For 19 films with (0001) faces we computed the mean nearest-neighbour distance and surface energy with PET-OMat-S in UPET, and the results are collected in the table.

| crystal | crystal structure | film | mean nearest-neighbour distance (Å) | surface energy (J/m²) |
|---|---|---|---|---|
| Co(0001) | hcp | 15.9 Å | 2.4501 | 2.106 |
| IrRu2(0001) | CdI2 type | 19.7 Å | 2.6557 | 2.747 |
| Al2S3(0001) | R-3c | 10.9 Å | 2.3629 | 0.102 |
| Ni(0001) | hcp | 10.2 Å | 2.4631 | 1.954 |
| W4Mo(0001) | R-3m | 9.1 Å | 2.6124 | 3.592 |
| Zr(0001) | hcp | 12.9 Å | 3.1612 | 1.821 |
| SiO2(0001) | P3_221 | 12.7 Å | 1.6062 | 2.235 |
| Rh3Si2(0001) | P-3m1 | 5.0 Å | 2.4051 | 1.664 |
| Li2AgP(0001) | P6_3/mmc | 15.2 Å | 2.5160 | 0.442 |
| CoNi2(0001) | P-3m1 | 6.0 Å | 2.4521 | 1.911 |
| AlN(0001) | P6_3/mmc | 8.4 Å | 1.9142 | 0.752 |
| Mg(0001) | hcp | 10.3 Å | 3.1709 | 0.515 |
| Li3Al2(0001) | R-3m | 4.7 Å | 2.6435 | 0.670 |
| AlCu4(0001) | R-3m | 10.4 Å | 2.5453 | 1.438 |
| Si3N4(0001) | P6_3/m | 7.3 Å | 1.6856 | 2.719 |
| MnNiO3(0001) | R-3 | 4.6 Å | 1.8942 | 0.873 |
| Rh(0001) | hcp | 6.5 Å | 2.6603 | 2.051 |
| ZnSnO3(0001) | R-3 | 9.5 Å | 2.0014 | 0.355 |
| LiIn2(0001) | CdI2 type | 14.4 Å | 3.0415 | 0.625 |

In the surface energy column the two ends are W4Mo(0001) and Al2S3(0001): W4Mo(0001) has the highest surface energy with 3.592 J/m², and Al2S3(0001) the lowest surface energy with 0.102 J/m². In this table the surface energy and the mean nearest-neighbour distance show no clear relation to each other. With nearly equal surface energy (2.747 J/m² and 2.719 J/m²), IrRu2(0001) and Si3N4(0001) still end up with quite different values of the mean nearest-neighbour distance, 2.6557 Å and 1.6856 Å.